For 11 crystals that contain nitrogen, the effective electron mass and density below were calculated with PBE in VASP. The mean atomic mass is not a calculated result. It follows from the formula.

```
crystal            mean atomic mass (u)  electron mass (mₑ)  density (g/cm³)
YAl4N5 (Immm)                        27                0.46            4.484
ScAlInN3 (Cm)                        38                0.25            4.680
InNO4 (P3_221)                       32                0.33            5.112
Sc2AlGa3N6 (Cm)                      34                0.22            5.283
YAl2Ga4InN8 (Cm)                     41                0.20            5.310
La4Te3N2 (Pnnm)                     107                0.66            5.892
Ge2SnN4 (I-42d)                      46                0.12            5.938
ScAl2In2N5 (C2/m)                    40                0.20            6.024
LaLuY2N3F3 (Pm)                      59                0.85            6.236
YSc2In3N6 (Cm)                       51                0.20            6.543
Hf2SN2 (P6_3/mmc)                    83                0.45            9.694
```

As a tendency, the mean atomic mass is higher where the density is higher. The tendency does not hold for YSc2In3N6 against La4Te3N2. With a density of 6.543 g/cm³ against 5.892 g/cm³, YSc2In3N6 still has a mean atomic mass of 51 u, which is lower than the 107 u of La4Te3N2. Compare the volumes per atom: 30.26 Å³ for La4Te3N2, 12.84 Å³ for YSc2In3N6. The extra room taken by each atom explains why La4Te3N2 is less dense despite its heavier atoms. Compare La4Te3N2 (density 5.892 g/cm³, mean atomic mass 107 u) with Ge2SnN4 (density 5.938 g/cm³, mean atomic mass 46 u): close in density, clearly apart in mean atomic mass.